The table below lists the work function and density of states near the Fermi level of 8 films that contain tin, all of which were calculated with LDA in CP2K 2026.2. Structural relaxation had already been carried out with PBE before these values were calculated.

| crystal | crystal structure | film | work function (eV) | DOS within 0.2 eV of the Fermi level (states/eV per atom) |
|---|---|---|---|---|
| Mn3Sn(0001) | P6_3/mmc | 4.3 Å | 4.26 | 1.17 |
| Mn2FeSn(100) | Ama2 | 8.6 Å | 4.39 | 0.98 |
| TiCo2Sn(110) | Heusler | 4.3 Å | 4.32 | 0.98 |
| Ni2CuSn(001) | Cmcm | 6.5 Å | 4.88 | 0.62 |
| NiSnAs2(11-20) | R3m | 8.0 Å | 4.46 | 0.55 |
| MnSn2Te6(001) | – | 8 Å, Sn at the surface | 5.30 | 0.51 |
| Ga2Ni3Sn2(001) | C2/m | 14.7 Å | 4.48 | 0.41 |
| Sn4As3(10-11) | R-3m | 7.2 Å | 4.57 | 0.30 |

The density of states near the Fermi level ranges from 0.30 states/eV per atom for Sn4As3(10-11) up to 1.17 states/eV per atom for Mn3Sn(0001). On the whole, crystals with a higher density of states near the Fermi level tend to have a smaller work function, although the trend is not without exceptions. This tendency does not hold everywhere. Ni2CuSn(001) has a higher density of states near the Fermi level than Ga2Ni3Sn2(001) (0.62 states/eV per atom against 0.41 states/eV per atom), yet its work function of 4.88 eV is larger than the 4.48 eV of Ga2Ni3Sn2(001). With a density of states near the Fermi level of 0.51 states/eV per atom against 0.30 states/eV per atom for Sn4As3(10-11), MnSn2Te6(001) too has the higher density of states near the Fermi level of its pair, and yet its work function, at 5.30 eV, is larger than the 4.57 eV found for Sn4As3(10-11). The 3 crystals that contain manganese have a mean density of states near the Fermi level of 0.89 states/eV per atom, against 0.57 states/eV per atom for the remaining ones.